The table below lists the formation energy and density of states near the Fermi level of 7 crystals of space group I-4m2 that contain oxygen, calculated with r2SCAN in GPAW. Keep in mind that the mean atomic mass comes from the formula alone, not from the calculations.

| crystal | formation energy (eV/atom) | mean atomic mass (u) | DOS within 0.2 eV of the Fermi level (states/eV per atom) |
|---|---|---|---|
| TiWO4 | -2.5584 | 49 | 0.31 |
| NbVO4 | -2.7602 | 35 | 0.33 |
| InSnO4 | -1.3702 | 50 | 1.10 |
| SnBiO4 | -1.3316 | 65 | 0.26 |
| NbWO4 | -2.3324 | 57 | 0.23 |
| TaWO4 | -2.3457 | 71 | 0.22 |
| VWO4 | -2.2338 | 50 | 0.35 |

As a rule, the mean atomic mass tends to be lower where the density of states near the Fermi level is higher. Against the tendency, the mean atomic mass of InSnO4 is higher than that of NbVO4 (50 u against 35 u), even though InSnO4 has the higher density of states near the Fermi level (1.10 states/eV per atom against 0.33 states/eV per atom).